# Table of band gap, formation energy and lattice parameter a for crystals with the half-Heusler structure that contain silicon

We calculated the band gap, formation energy and lattice parameter a of 7 crystals with the half-Heusler structure that contain silicon with vdW-DF-cx in SIESTA 5.4.2. The table reports the results. The mean atomic mass in the table comes from the chemical formula, not from the calculations.

| crystal | band gap (eV) | mean atomic mass (u) | formation energy (eV/atom) | a (Å) |
|---|---|---|---|---|
| ZrPtSi | 1.368 | 104.8 | -1.0257 | 6.10 |
| HfPtSi | 1.315 | 133.9 | -0.9998 | 6.07 |
| TiPtSi | 0.912 | 90.3 | -0.9349 | 5.87 |
| HfNiSi | 0.759 | 88.4 | -0.8215 | 5.75 |
| CoSiGe | 0.000 | 53.2 | -0.2540 | 5.51 |
| CoRuSi | 0.000 | 62.7 | -0.0079 | 5.47 |
| VCoSi | 0.578 | 46.0 | -0.5752 | 5.40 |

Down the group, the band gap follows no single direction: TiPtSi 0.912 eV, ZrPtSi 1.368 eV, HfPtSi 1.315 eV. The formation energy mostly falls as the band gap rises.